Listed here are 11 crystals of space group Amm2 with their density, formation energy and mean nearest-neighbour distance. These are calculated values, obtained with PBE in CP2K 2026.2, not measurements.

| crystal | density (g/cm³) | formation energy (eV/atom) | mean nearest-neighbour distance (Å) |
|---|---|---|---|
| LiSi2C4 | 2.1 | 0.40 | 1.6896 |
| GaIn3AsN3 | 6.1 | 0.05 | 2.1589 |
| Cd2TeSe | 6.2 | -0.38 | 2.7783 |
| YNiC2 | 5.8 | -0.40 | 1.8316 |
| Ga4In4TeSe6S | 5.2 | -0.50 | 2.6368 |
| Ni2PdPtRu2Si3 | 9.9 | -0.51 | 2.3329 |
| Ni2Pd2Pt2Si3 | 10.7 | -0.56 | 2.4148 |
| Sc3Zr3FeTe2 | 6.2 | -0.57 | 2.8291 |
| La2AlGa3Ni2 | 6.4 | -0.58 | 2.6565 |
| Hf3CoPd2Ge3 | 11.4 | -0.72 | 2.5680 |
| TiPbSO2 | 6.4 | -1.77 | 2.1324 |

Broadly, the formation energy moves against the density: a higher density mostly goes with a lower formation energy. Compare Ni2Pd2Pt2Si3 with TiPbSO2: the density of Ni2Pd2Pt2Si3 is higher (10.7 g/cm³ against 6.4 g/cm³), while its formation energy is higher (-0.56 eV/atom against -1.77 eV/atom). This runs against the tendency. The density ranges from 2.1 g/cm³ for LiSi2C4 to 11.4 g/cm³ for Hf3CoPd2Ge3.